# Distance to the site's neighbours and change in volume per atom across point defects in crystals that contain aluminium

What the table holds is the distance to the site's neighbours and change in volume per atom of 20 point defects in crystals that contain aluminium, and every value comes from a MACE-MPA-0 calculation run in MACE.

| crystal | crystal structure | defect | mean distance to neighbours (Å) | change in volume (%) |
|---|---|---|---|---|
| AlPd | CsCl type | Cd-doped, cell of 32 atoms | 2.7723 | 1.52 |
| YSc3Al2N6 | Cm | 16.7% C | 2.2718 | 1.67 |
| AlGaIn2O6 | P-6m2 | 16.7% P | 2.1109 | 12.62 |
| AlNi | CsCl type | 12.5% Ga | 2.5077 | 0.38 |
| AlGaInSb2P | C222_1 | Ni-doped, cell of 24 atoms | 2.4516 | -2.02 |
| Sr2TaAlO6 | Fm-3m | Se-doped, cell of 40 atoms | 2.4057 | 6.71 |
| Al6SiGe | P-6m2 | 16.7% Zn | 2.8254 | 0.02 |
| Sc3Al2N5 | Immm | 10% C | 2.1655 | 1.58 |
| AlCuRu | half-Heusler | Zn-doped, cell of 24 atoms | 2.4416 | 0.09 |
| AlGaInP3 | P3m1 | Sc-doped, cell of 24 atoms | 2.5202 | -0.52 |
| Nb2AlC | P6_3/mmc | 5.56% Sn | 3.0461 | 0.46 |
| Al2Mo4CN | P-3m1 | 12.5% Zn | 2.8809 | 0.18 |
| GaAlN2 | Pm | O-doped, cell of 24 atoms | 2.1647 | 0.78 |
| TiAlCu2 | Heusler | 12.5% V | 2.6015 | -0.55 |
| TaNbAl10 | P312 | 2.5% Sn | 2.8916 | 1.33 |
| Ti2Al5 | R-3m | 20% Si | 2.7806 | -2.82 |
| AlPt3 | Cu3Au type | Au-doped, cell of 32 atoms | 2.8049 | 0.41 |
| AlAg4 | R-3m | 25% In | 3.0543 | 9.23 |
| Li2AlGaTe4 | I-4 | 25% Br | 2.7884 | 3.47 |
| YScAl4N6 | Cm | Ge-doped, cell of 36 atoms | 2.3759 | 4.10 |

Nothing in the table has a distance to the site's neighbours above that of AlAg4 with 25% In, 3.0543 Å, or below that of AlGaIn2O6 with 16.7% P, 2.1109 Å. Knowing the distance to the site's neighbours of one of these crystals wouldn't let us guess its change in volume per atom with any confidence. The 3 crystals that contain scandium have a mean distance to the site's neighbours of 2.2711 Å, and the rest a mean of 2.6499 Å. Similar distance to the site's neighbours doesn't mean similar change in volume per atom, as Se-doped Sr2TaAlO6 (2.4057 Å) and Zn-doped AlCuRu (2.4416 Å) show with a change in volume per atom of 6.71 % and 0.09 % respectively.